### Table of defect formation energy and gap between filled and empty levels for point defects in crystals that contain selenium

Below you will find 16 point defects in crystals that contain selenium, each with its defect formation energy and gap between filled and empty levels as calculated in Quantum ESPRESSO with PBE.

| crystal | crystal structure | defect | defect formation energy (eV) | gap between filled and empty levels (eV) |
|---|---|---|---|---|
| Hg2SeS | P3m1 | Se-on-S antisite, cell of 36 atoms | −0.145 | 0.000 |
| CdHgTeSe | R3m | Te-on-Se antisite, cell of 28 atoms | 0.138 | 0.000 |
| CdSe | zinc blende | Cd vacancy, cell of 31 atoms | 2.072 | 0.000 |
| ZnSe | zinc blende | Zn interstitial, cell of 33 atoms | 4.030 | 0.145 |
| WSeS | – | W vacancy, sheet, cell of 35 atoms | 5.671 | 0.180 |
| Sc4Te3Se3 | – | Se vacancy (6-fold site), sheet, cell of 19 atoms | 3.925 | 0.265 |
| SnPb2SeS2 | P3m1 | Pb vacancy (next to 6 S), +1% biaxial strain in the (0001) plane, cell of 23 atoms | 1.226 | 0.350 |
| PbSe | rock salt | O interstitial, cell of 33 atoms | −0.229 | 0.396 |
| Na2SeO4 | Fddd | Na interstitial, cell of 29 atoms | 0.483 | 0.533 |
| CdPb2SeS2 | P3m1 | Se-on-S antisite (next to 3 Cd and 3 Pb), cell of 24 atoms | 0.018 | 0.677 |
| ZnCdSeS | Pmm2 | Cd interstitial, cell of 33 atoms | 2.660 | 0.761 |
| SnSe2 | – | Se-on-Sn antisite, sheet, cell of 36 atoms | 2.036 | 0.771 |
| BiSbTe2Se | – | Bi-on-Sb antisite, sheet, cell of 20 atoms | −0.295 | 0.776 |
| Sn2SeS3 | Ima2 | Sn vacancy (next to 4 S and 2 Se), cell of 23 atoms | 3.190 | 0.844 |
| ZnHgSeS | R3m | S vacancy, cell of 27 atoms | 1.325 | 1.150 |
| ZnBeSe2 | P3m1 | Be-on-Zn antisite, cell of 36 atoms | −0.284 | 2.197 |

If you sort the crystals by gap between filled and empty levels, the defect formation energy jumps around without any clear trend. The defect formation energy is highest for the W vacancy in WSeS (5.671 eV) and lowest for the Bi-on-Sb antisite in BiSbTe2Se (−0.295 eV). Although the Cd interstitial in ZnCdSeS and the Bi-on-Sb antisite in BiSbTe2Se hardly differ in gap between filled and empty levels (0.761 eV, 0.776 eV), they differ clearly in defect formation energy (2.660 eV, −0.295 eV).